**The band gap and ionisation energy of films with (110) faces**

For 12 films with (110) faces, the band gap and ionisation energy were calculated with PBE using Quantum ESPRESSO, and the results are collected in the following table.

\begin{tabular}{lrrrr}
\hline
crystal & crystal structure & film & band gap (eV) & ionisation energy (eV) \\
\hline
VCrO4(110) & Cmcm & 4.6 Å & 0.52 & 6.7 \\
InP(110) & zinc blende & 12.6 Å & 0.99 & 5.2 \\
GaP(110) & zinc blende & 9.7 Å & 1.05 & 5.3 \\
SrTe(110) & rock salt & 11.9 Å & 1.43 & 4.1 \\
In2Ge2O7(110) & C2/m & 10.6 Å & 1.51 & 7.4 \\
TlI(110) & rock salt & 12.6 Å & 2.09 & 5.3 \\
SnC(110) & zinc blende & 7.2 Å, H-capped & 2.10 & 4.6 \\
CaV2O6(110) & C2/m & 3.5 Å & 2.61 & 7.0 \\
CaHF(110) & half-Heusler & 5.8 Å & 3.67 & 4.6 \\
Cs3K2Cl5(110) & P4/mmm & 11.5 Å & 4.21 & 5.4 \\
Lu2Si2O7(110) & C2/m & 15.9 Å & 4.25 & 6.6 \\
BaCl2(110) & fluorite & 7.7 Å & 4.53 & 5.9 \\
\hline
\end{tabular}

With 7.4 eV, In2Ge2O7(110) shows the highest ionisation energy of the set, whereas SrTe(110), at 4.1 eV, shows the lowest ionisation energy. Within this set, the ionisation energy and the band gap do not follow each other in any clear way. Close in ionisation energy (5.3 eV and 5.4 eV), the crystals GaP(110) and Cs3K2Cl5(110) are far apart in band gap, at 1.05 eV and 4.21 eV. Taken on their own, the 4 crystals that contain oxygen give a mean ionisation energy of 6.9 eV, against 5.0 eV for the rest.